The table below gives the electron affinity, band gap and ionisation energy of 11 films with (100) faces, calculated with HSE06@PBE in GPAW. The structures used here come from an earlier relaxation with PBE.

| crystal | crystal structure | film | electron affinity (eV) | band gap (eV) | ionisation energy (eV) |
|---|---|---|---|---|---|
| Te5Se(100) | P2 | 17.4 Å | 4.50 | 0.8 | 5.25 |
| Pb4TeS3(100) | C2/m | 21.3 Å | 4.27 | 1.1 | 5.42 |
| CsNa2BO3(100) | Pmmn | 14.7 Å | 1.79 | 3.7 | 5.48 |
| Ga5SbP4(100) | Imm2 | 8.0 Å | 3.77 | 1.8 | 5.55 |
| MgGeN2(100) | Pna2_1 | 13.9 Å | 3.20 | 2.6 | 5.75 |
| Al4GaAs2P3(100) | Imm2 | 7.9 Å | 3.92 | 2.0 | 5.96 |
| HfO2(100) | P4_2/nmc | 12.6 Å | 1.47 | 5.2 | 6.71 |
| LaAlO3(100) | I4/mcm | 5.4 Å | 1.51 | 5.3 | 6.83 |
| ZnSnO3(100) | C2/m | 18.9 Å | 5.32 | 2.3 | 7.61 |
| KClO3(100) | Pnma | 6.9 Å | 0.78 | 6.9 | 7.71 |
| SnSiO4(100) | P2_1 | 9.3 Å | 5.24 | 4.3 | 9.49 |

On the whole, the electron affinity and the band gap move in opposite directions: a larger electron affinity mostly goes with a smaller band gap. For SnSiO4(100) and Ga5SbP4(100), the relation is reversed. The electron affinity of SnSiO4(100) is larger (5.24 eV against 3.77 eV), but its band gap is larger (4.3 eV against 1.8 eV).

The same kind of exception appears for ZnSnO3(100) and Pb4TeS3(100). Of the two, ZnSnO3(100) has the larger electron affinity, 5.32 eV against 4.27 eV, but its band gap is larger: 2.3 eV against 1.1 eV for Pb4TeS3(100). Of all entries, KClO3(100) shows the smallest electron affinity, 0.78 eV, while ZnSnO3(100) shows the largest, 5.32 eV.